The table lists effective electron mass and minimum direct gap for 6 crystals of space group R3, calculated with PBEsol in CP2K. Relaxation of the structures was done earlier with PBE. Only the mean atomic mass is not a calculated quantity, as it is set by the formula.

| crystal | electron mass (mₑ) | mean atomic mass (u) | minimum direct gap (eV) |
|---|---|---|---|
| Mg2HfSiO6 | 0.49 | 35.1 | 4.814 |
| LuY3O6 | 0.44 | 53.8 | 4.354 |
| MgHf2ZnO6 | 0.40 | 54.3 | 4.253 |
| BaHfAl2O6 | 0.40 | 46.6 | 4.205 |
| LaScBi2O6 | 0.97 | 69.8 | 3.004 |
| LaAlBi2O6 | 0.83 | 68.0 | 2.749 |

Where the minimum direct gap is larger, the mean atomic mass is usually lower. An exception: LuY3O6 has the larger minimum direct gap (4.354 eV against 4.205 eV for BaHfAl2O6) but a higher mean atomic mass (53.8 u against 46.6 u).

Mg2HfSiO6 shows the largest minimum direct gap here (4.814 eV), while LaAlBi2O6 shows the smallest (2.749 eV). Averaged over the 3 crystals that contain hafnium, the minimum direct gap is 4.424 eV. For the rest it is 3.369 eV. Whether every one of these crystals can be made is not shown by such calculations. Some exist only on paper.